**Tin-doped crystals: calculated change in volume per atom and distance to the site's neighbours**

Using UPET 0.3.1 with PET-OMat-S, change in volume per atom and distance to the site's neighbours were calculated for 9 tin-doped crystals. The table gives the results.

| crystal | crystal structure | defect | change in volume (%) | mean distance to neighbours (Å) |
|---|---|---|---|---|
| Zr2InC | P6_3/mmc | Sn-doped, cell of 32 atoms | −0.185 | 3.27 |
| ZrHg3 | Cu3Au type | Sn-doped, cell of 32 atoms | 1.651 | 3.25 |
| InBi | zinc blende | Sn-doped, cell of 32 atoms | 0.454 | 3.00 |
| GaMo6As | Pm-3 | Sn-doped, cell of 32 atoms | 1.262 | 2.83 |
| SrAuAs | Cmcm | Sn-doped, +3% biaxial strain in the (10-10) plane, cell of 24 atoms | 0.812 | 2.70 |
| Si4Ge | R3m | Sn-doped, cell of 30 atoms | 1.605 | 2.55 |
| GaP | wurtzite | Sn-doped, cell of 36 atoms | 1.319 | 2.52 |
| BaLaAlS4 | P2_1/m | Sn-doped, cell of 28 atoms | 2.133 | 2.40 |
| AlN | wurtzite | Sn-doped, cell of 36 atoms | 1.795 | 2.06 |

At 3.27 Å, the distance to the site's neighbours of Sn-doped Zr2InC is the largest in the set, while Sn-doped AlN sits at the bottom with 2.06 Å. Sorting by distance to the site's neighbours puts the crystals roughly, but not strictly, in order of falling change in volume per atom. Not every pair fits. Sn-doped ZrHg3 has 3.25 Å for the distance to the site's neighbours and Sn-doped SrAuAs has 2.70 Å, but the change in volume per atom of Sn-doped ZrHg3 (1.651 %) is larger than that of Sn-doped SrAuAs (0.812 %). Compare Sn-doped Zr2InC and Sn-doped ZrHg3. Their distances to the site's neighbours almost match (3.27 Å, 3.25 Å), while their changes in volume per atom differ clearly (−0.185 %, 1.651 %).